## Crystals of space group Cm: band gap and volume per atom

What follows is a table of 6 crystals of space group Cm, each given with its band gap and volume per atom. None of these figures was measured: they come from calculations with r2SCAN+D3(BJ), carried out in VASP 6.6.1.

| crystal | band gap (eV) | volume per atom (Å³) |
|---|---|---|
| Pt2Sn2SeS7 | 1.231 | 21.7 |
| In4Sb4SeS3 | 1.099 | 31.4 |
| Ga4Te2SeS | 0.887 | 26.6 |
| TaMoS4 | 0.000 | 18.5 |
| NbW3SeS7 | 0.000 | 18.5 |
| NbWSe4 | 0.000 | 21.1 |

Read row by row, the table suggests that the band gap mostly follows the volume per atom upward. One departure from the rule concerns In4Sb4SeS3 and Pt2Sn2SeS7. Although In4Sb4SeS3 has the larger volume per atom (31.4 Å³, compared with 21.7 Å³), its band gap of 1.099 eV is smaller than the 1.231 eV of Pt2Sn2SeS7.